Defect formation energy, outward shift of the neighbours, density of states near the Fermi level and maximum shift of a host atom of point defects in crystals that contain niobium

Each row of the table is one of 9 point defects in crystals that contain niobium. The columns give the defect formation energy, outward shift of the neighbours, density of states near the Fermi level and maximum shift of a host atom from r2SCAN+D3(BJ) calculations. The unnamed code was used for all of them.

```
crystal,crystal structure,defect,defect formation energy (eV),mean outward shift of neighbours (Å),DOS within 0.4 eV of the Fermi level (states/eV per atom),max. shift of a host atom (Å)
Ta3NbSeS7,P3m1,"S vacancy (site 5 of 7), cell of 35 atoms",2.82,0.24,0.6,0.65
Nb6BC3,Amm2,"Nb vacancy (site 4 of 4), cell of 29 atoms",3.44,0.09,0.4,0.58
Nb2Sn2SeS7,P3m1,"Nb vacancy (next to 3 S and 3 Se), cell of 35 atoms",4.43,0.20,0.3,0.54
TaNb3Se8,P2/m,"Se vacancy (site 4 of 4), cell of 23 atoms",2.96,0.33,0.6,0.40
NbWSe4,P-6m2,"Nb vacancy, cell of 53 atoms",4.89,0.07,0.3,0.14
Nb10Si6C,P-31m,"Nb vacancy (site 2 of 3), cell of 33 atoms",2.06,-0.11,0.4,0.13
NbW3Se8,Pmm2,"Nb-on-W antisite (site 1 of 3), cell of 24 atoms",-1.04,0.04,0.3,0.08
Nb2W2Se3S5,P3m1,"S-on-Se antisite (site 2 of 3), cell of 48 atoms",-0.60,-0.07,0.3,0.08
TiNbS4,P-6m2,"Ti-on-Nb antisite, cell of 24 atoms",-0.26,-0.03,0.4,0.08
```

The Nb vacancy in NbWSe4 has the highest defect formation energy here, 4.89 eV. The Nb-on-W antisite in NbW3Se8 has the lowest, -1.04 eV. The defect formation energy and the maximum shift of a host atom tend to go together. A higher defect formation energy mostly comes with a larger maximum shift of a host atom. An exception appears with the Nb vacancy in NbWSe4 and the S vacancy in Ta3NbSeS7. Of the two, the Nb vacancy in NbWSe4 has the higher defect formation energy: 4.89 eV versus 2.82 eV. Its maximum shift of a host atom, however, is smaller: 0.14 Å versus 0.65 Å. Each defect is neutral. The reference for its energy is exchange of atoms with the pure elements.